## Crystals that contain aluminium: mean nearest-neighbour distance, maximum zone-centre phonon frequency without LO shift and heat capacity at 300 K

The table lists 10 crystals that contain aluminium with their mean nearest-neighbour distance, maximum zone-centre phonon frequency without LO shift and heat capacity at 300 K. I calculated all values with PBEsol in VASP.

```
crystal	structure	mean nearest-neighbour distance (Å)	max. phonon at Γ, no LO shift (cm⁻¹)	isobaric heat capacity at 300 K (J/(K·mol of atoms))
TaAl	Cmmm	2.801	307.77	23.2
AlIn3Sb4	I-42m	2.732	298.27	23.9
NbAl3	I4/mmm	2.703	360.92	22.1
AlMo	Cmmm	2.677	364.36	23.0
Al3Pt	P-6m2	2.653	345.23	23.8
Al3Co	P4/mmm	2.522	318.70	23.0
AlGa2As3	P3m1	2.452	363.76	22.9
AlAs	P4_2/mnm	2.444	373.56	22.2
ScAlGa2N4	Cmmm	2.080	681.26	19.4
TiAlN2	P-4m2	1.929	657.75	18.3
```

Crystals with a higher heat capacity at 300 K mostly have a lower maximum zone-centre phonon frequency without LO shift, though not in every case. Compare AlMo with NbAl3: AlMo has the higher heat capacity at 300 K (23.0 J/(K·mol of atoms) versus 22.1 J/(K·mol of atoms)), but a maximum zone-centre phonon frequency without LO shift (364.36 cm⁻¹) that is higher than that of NbAl3 (360.92 cm⁻¹). I find the highest heat capacity at 300 K for AlIn3Sb4 (23.9 J/(K·mol of atoms)) and the lowest for TiAlN2 (18.3 J/(K·mol of atoms)).